## Worked example: defect formation energy, maximum shift of a host atom and outward shift of the neighbours of arsenic vacancies

The following table collects the defect formation energy, maximum shift of a host atom and outward shift of the neighbours for 7 arsenic vacancies. Every entry comes from a calculation with PET-OMat-S+D3(BJ) in UPET.

```
crystal    crystal structure                                                                defect  defect formation energy (eV)  max. shift of a host atom (Å)  mean outward shift of neighbours (Å)
Ga5BAs6                 Pmm2                            As vacancy (site 1 of 4), cell of 23 atoms                         3.227                           0.63                                  0.44
GaAs             zinc blende                                          As vacancy, cell of 31 atoms                         3.063                           0.50                                 -0.24
AlIn4As4P                R3m                            As vacancy (site 2 of 4), cell of 29 atoms                         2.219                           0.40                                 -0.32
Ga5As4P                  R3m                            As vacancy (site 1 of 4), cell of 29 atoms                         2.933                           0.39                                 -0.30
Al4AsP3                   Cm                                          As vacancy, cell of 31 atoms                         3.576                           0.36                                 -0.20
Al2AsP                  P3m1                            As vacancy (site 3 of 3), cell of 47 atoms                         3.612                           0.21                                 -0.20
SrMg2As2               P-3m1  As vacancy, −3% biaxial strain in the (0001) plane, cell of 29 atoms                         3.227                           0.17                                 -0.11
```

In most rows, the outward shift of the neighbours is larger when the defect formation energy is higher. This is a tendency rather than a strict rule. An exception appears with the As vacancy in Al2AsP and the As vacancy in Ga5BAs6. Although the As vacancy in Al2AsP has the higher defect formation energy (3.612 eV against 3.227 eV), its outward shift of the neighbours of -0.20 Å is smaller than the 0.44 Å of the As vacancy in Ga5BAs6.

Each defect is neutral, and any atom added or removed is exchanged with its pure element.